Here we look at 7 crystals of two elements. The table shows their Poisson's ratio and density. We calculated these values with rev-vdW-DF2, using Quantum ESPRESSO.

| crystal | Poisson's ratio | density (g/cm³) |
|---|---|---|
| AuI (P4_2/ncm) | 0.3100 | 8.3 |
| PbSe (NiAs type) | 0.2918 | 8.0 |
| TlI (Cmcm) | 0.3004 | 7.1 |
| TlI (rock salt) | 0.3207 | 6.4 |
| SnS (Pnma) | 0.2423 | 5.1 |
| BAs (P-6m2) | 0.2325 | 3.8 |
| SnCl4 (P-43m) | 0.2189 | 2.8 |

A pattern appears when we sort by density. As the density becomes higher, the Poisson's ratio mostly becomes higher. Some crystals may break the pattern. Be careful with this trend. For PbSe, the density is 8.0 g/cm³ and the Poisson's ratio is 0.2918. For TlI (rock salt), the density is 6.4 g/cm³ and the Poisson's ratio is 0.3207. Here the higher density comes with a Poisson's ratio that is lower. Which crystal has the highest density? The answer is AuI, with 8.3 g/cm³. The lowest density is found for SnCl4, with 2.8 g/cm³. The table contains 3 crystals that contain iodine. For these, the mean density comes to 7.3 g/cm³. For all others it comes to 4.9 g/cm³.